Maximum atomic spin moment, maximum zone-centre phonon frequency without LO shift and degree of spin polarisation near the Fermi level in crystals that contain oxygen, calculated values

For 6 crystals that contain oxygen, the table gives the maximum atomic spin moment, maximum zone-centre phonon frequency without LO shift and degree of spin polarisation near the Fermi level as calculated with PBEsol using VASP.

| crystal | structure | max. spin moment of an atom (μB) | max. phonon at Γ, no LO shift (cm⁻¹) | degree of spin polarisation (%) |
|---|---|---|---|---|
| TaCrO4 | Cmmm | 2.740 | 770.66 | 96.6 |
| TiVO3 | cubic perovskite | 2.713 | 659.80 | 99.3 |
| CoNiO2 | R-3m | 2.304 | 726.87 | 99.2 |
| Mn2ZnO6 | P-31m | 2.086 | 663.07 | 100.0 |
| NaVO2 | R-3m | 1.785 | 551.54 | 93.4 |
| ZnCuO2 | R-3m | 0.560 | 448.10 | 76.5 |

Where the maximum atomic spin moment is larger, the maximum zone-centre phonon frequency without LO shift is usually higher as well. TiVO3 runs against this: its maximum atomic spin moment is larger than that of CoNiO2 (2.713 μB against 2.304 μB), yet its maximum zone-centre phonon frequency without LO shift is lower (659.80 cm⁻¹ against 726.87 cm⁻¹). TaCrO4 has the highest maximum zone-centre phonon frequency without LO shift in the table (770.66 cm⁻¹). The lowest belongs to ZnCuO2 (448.10 cm⁻¹).